### Data on crystals that contain silicon: band gaps

The following data cover 14 crystals that contain silicon. Their band gaps were calculated with r2SCAN+D3(BJ), using VASP 6.6.1. Each structure had first been relaxed with PBEsol. The column of mean atomic mass follows directly from each formula rather than from the calculations.

| crystal | structure | mean atomic mass (u) | band gap (eV) |
|---|---|---|---|
| SiSnC2O8 | Imm2 | 25 | 2.98 |
| Si3P4 | P31c | 30 | 0.99 |
| CdSiH2O4 | Pm | 26 | 2.90 |
| Si3N4 | P31c | 20 | 5.31 |
| Li3La3Si4 | Amm2 | 55 | 0.00 |
| BaSi | Cmcm | 83 | 0.00 |
| CaSi | Cmcm | 34 | 0.00 |
| ZnSiH2O4 | Pm | 20 | 4.03 |
| CaCu2SiTe4 | I-42m | 88 | 1.05 |
| InSi | rock salt | 71 | 0.00 |
| Mg2Ag4SiGeTe8 | C2 | 100 | 0.68 |
| SiSn7 | Cm | 107 | 0.00 |
| SiGeSn2O8 | Cmm2 | 39 | 2.15 |
| CuSiH2O4 | Pm | 20 | 1.35 |

For the 5 crystals that contain oxygen, the band gap averages 2.68 eV. The remaining entries average 0.89 eV. On the whole, a higher mean atomic mass goes with a smaller band gap. The tendency does not hold for CaCu2SiTe4 and CaSi. Here the crystal with the higher mean atomic mass, CaCu2SiTe4 (88 u against 34 u), has the larger band gap (1.05 eV against 0.00 eV).